## Calculated elastic constant C12, density of states near the Fermi level and density for crystals that contain strontium

We start from 10 crystals that contain strontium. For each of them the table gives the elastic constant C12, density of states near the Fermi level and density, calculated at the PBEsol level with CP2K.

```
crystal                    C12 (GPa)  DOS within 0.2 eV of the Fermi level (states/eV per atom)  density (g/cm³)
SrGeO3 (cubic perovskite)      92.29                                                      0.124              6.0
SrNbO3 (cubic perovskite)      93.17                                                      0.233              5.8
SrPtSi3 (I4mm)                 62.55                                                      0.286              6.7
SrPbO3 (cubic perovskite)      40.04                                                      0.309              7.2
SrPtSn3 (I4mm)                 49.24                                                      0.341              7.9
SrMoO3 (cubic perovskite)     116.00                                                      0.352              6.1
SrAlSn (P-6m2)                 43.42                                                      0.367              4.4
SrGa2 (P6/mmm)                 27.97                                                      0.435              5.0
Sr3Ga (Fm-3m)                  14.60                                                      0.733              3.7
Sr3ZnO (Pm-3m)                 27.98                                                      0.929              4.2
```

No crystal in the table exceeds SrMoO3 in elastic constant C12 (116.00 GPa), and none falls below Sr3Ga (14.60 GPa). In most cases, the crystal with the higher elastic constant C12 has the lower density of states near the Fermi level. A counterexample is found in SrMoO3 and SrPtSi3: 116.00 GPa against 62.55 GPa in elastic constant C12, so SrMoO3 has the higher elastic constant C12, but 0.352 states/eV per atom against 0.286 states/eV per atom in density of states near the Fermi level, so its density of states near the Fermi level is higher.